# Crystals of space group P3m1 that contain sulfur: formation energy, density, density of states near the Fermi level and lattice parameter a

The formation energy, density, density of states near the Fermi level and lattice parameter a in the following table were computed in VASP with rev-vdW-DF2, for 9 crystals of space group P3m1 that contain sulfur.

```
crystal    formation energy (eV/atom)  density (g/cm³)  DOS within 0.2 eV of the Fermi level (states/eV per atom)  a (Å)
PtSeS                         −0.4190              8.8                                                       0.17  3.687
HfWTe3S                       −0.5696              8.4                                                       0.35  3.605
PtWSnS6                       −0.4865              6.4                                                       0.17  3.507
HfMoTe2S2                     −0.7936              7.1                                                       0.42  3.492
TaWTe3S                       −0.3195              9.0                                                       0.74  3.491
V2Te2SeS                      −0.5451              6.0                                                       0.75  3.377
HfWTeS3                       −0.9086              7.7                                                       0.56  3.343
NbMoSe3S                      −0.8347              6.2                                                       0.46  3.338
WPbTe2S2                      −0.2576              8.2                                                       0.58  3.276
```

The smallest lattice parameter a belongs to WPbTe2S2, at 3.276 Å. The largest belongs to PtSeS, at 3.687 Å. The lattice parameter a and the density of states near the Fermi level mostly move in opposite directions here: when the lattice parameter a is larger, the density of states near the Fermi level tends to be lower. TaWTe3S and NbMoSe3S go against this. The lattice parameter a of TaWTe3S is larger (3.491 Å against 3.338 Å), but its density of states near the Fermi level is higher than that of NbMoSe3S (0.74 states/eV per atom against 0.46 states/eV per atom).

These results don't settle whether the crystals can be made. Some of them exist only on paper.